### Point defects in crystals that contain silicon: outward shift of the neighbours, defect formation energy and maximum shift of a host atom

With UPET, the outward shift of the neighbours, defect formation energy and maximum shift of a host atom were computed at the PET-OMat-S level for 14 point defects in crystals that contain silicon, which are collected in the following table.

| crystal | crystal structure | defect | mean outward shift of neighbours (Å) | defect formation energy (eV) | max. shift of a host atom (Å) |
|---|---|---|---|---|---|
| SiC5 | P3m1 | C vacancy (site 2 of 5), +0.75% biaxial strain in the (0001) plane, cell of 53 atoms | −0.4 | 0.3 | 1.60 |
| Si7C | P-43m | C-on-Si antisite (next to 4 Si), cell of 32 atoms | −0.3 | −0.6 | 0.33 |
| Si3Ge2 | Cm | Si vacancy (site 3 of 6), cell of 29 atoms | −0.3 | 3.3 | 0.43 |
| SiSn3S8 | – | Si-on-Sn antisite (site 1 of 2), sheet, cell of 24 atoms | −0.2 | −0.2 | 0.22 |
| V3Co2NiSi3 | P3m1 | Si vacancy (next to 4 Co), cell of 35 atoms | −0.2 | 3.2 | 0.69 |
| Si2GeN4 | P1 | N vacancy (site 9 of 16), cell of 27 atoms | 0.0 | 4.0 | 0.12 |
| CoIrSi4 | R-3m | Si vacancy (10-fold site), cell of 23 atoms | 0.0 | 2.0 | 0.25 |
| SiGe5N8 | Pm | N vacancy (site 1 of 8), cell of 27 atoms | 0.0 | 2.9 | 0.23 |
| W2Si3Ge | Amm2 | Si vacancy (next to 3 Ge, 2 Si and 5 W), cell of 35 atoms | 0.0 | 1.6 | 0.16 |
| Co3NiSi8 | Pm-3m | Si vacancy, cell of 23 atoms | 0.0 | 2.1 | 0.09 |
| Ti2SiGe | Pmmm | Ti-on-Si antisite, −1.2% biaxial strain in the (100) plane, cell of 32 atoms | 0.0 | 0.4 | 0.19 |
| ZnSiN2 | P3m1 | N vacancy (next to 1 Si), cell of 35 atoms | 0.0 | 1.3 | 0.23 |
| ScNi2Si2 | I4/mmm | Ni-on-Si antisite, cell of 25 atoms | 0.0 | 1.3 | 0.05 |
| NiPdSi | P-62m | Pd-on-Ni antisite, cell of 27 atoms | 0.1 | 0.0 | 0.08 |

The largest maximum shift of a host atom in the table is found for the C vacancy in SiC5 (1.60 Å), the smallest for the Ni-on-Si antisite in ScNi2Si2 (0.05 Å). The maximum shift of a host atom and the outward shift of the neighbours largely run in opposite directions: the larger the outward shift of the neighbours, the smaller the maximum shift of a host atom in most cases. One deviation is found for the Si vacancy in CoIrSi4 and the Si-on-Sn antisite in SiSn3S8. The outward shift of the neighbours is 0.0 Å for the Si vacancy in CoIrSi4 and −0.2 Å for the Si-on-Sn antisite in SiSn3S8, while the maximum shift of a host atom is 0.25 Å and 0.22 Å, so the maximum shift of a host atom of the Si vacancy in CoIrSi4 is larger despite its larger outward shift of the neighbours.

Only neutral defects are included, and their energies are taken relative to the pure elements with which atoms are exchanged.